# Films that contain silver: surface energy, work function and density of states near the Fermi level

Using GPAW with LDA, we computed the surface energy, work function and density of states near the Fermi level of 10 films that contain silver. The results are listed in the table.

```
crystal         crystal structure    film  surface energy (J/m²)  work function (eV)  DOS within 0.2 eV of the Fermi level (states/eV per atom)
Ti2Ag(001)                 I4/mmm  17.8 Å                   3.04               4.273                                                       1.29
CoAg(11-20)               WC type   5.3 Å                   1.55               4.698                                                       1.06
Ti2InAg(110)                 P4mm   4.6 Å                   1.39               4.572                                                       1.47
ZnAg3(010)                   C2/m   7.1 Å                   1.38               4.344                                                       0.33
Ti3AgS3(0001)            P6_3/mmc   6.7 Å                   1.06               4.188                                                       1.09
MgAg(11-20)                  R-3m   8.9 Å                   0.99               3.623                                                       0.37
Ag3Hg(111)             Cu3Au type   4.7 Å                   0.93               4.869                                                       0.40
AgAuSn2(10-10)              P-3m1  11.2 Å                   0.84               4.560                                                       0.49
Ag2F(10-10)             CdI2 type   5.0 Å                   0.78               6.249                                                       0.18
AgAu2Sn(11-20)              P-6m2   8.3 Å                   0.68               4.639                                                       0.30
```

The surface energy ranged from 0.68 J/m² for AgAu2Sn(11-20) to 3.04 J/m² for Ti2Ag(001). I found that a higher density of states near the Fermi level usually went together with a higher surface energy. The trend was broken by AgAuSn2(10-10) and ZnAg3(010): although the density of states near the Fermi level of AgAuSn2(10-10) (0.49 states/eV per atom) was higher than that of ZnAg3(010) (0.33 states/eV per atom), its surface energy (0.84 J/m²) was lower than that of ZnAg3(010) (1.38 J/m²). The mean surface energy was 1.83 J/m² for the 3 crystals that contain titanium and 1.02 J/m² for the remaining ones.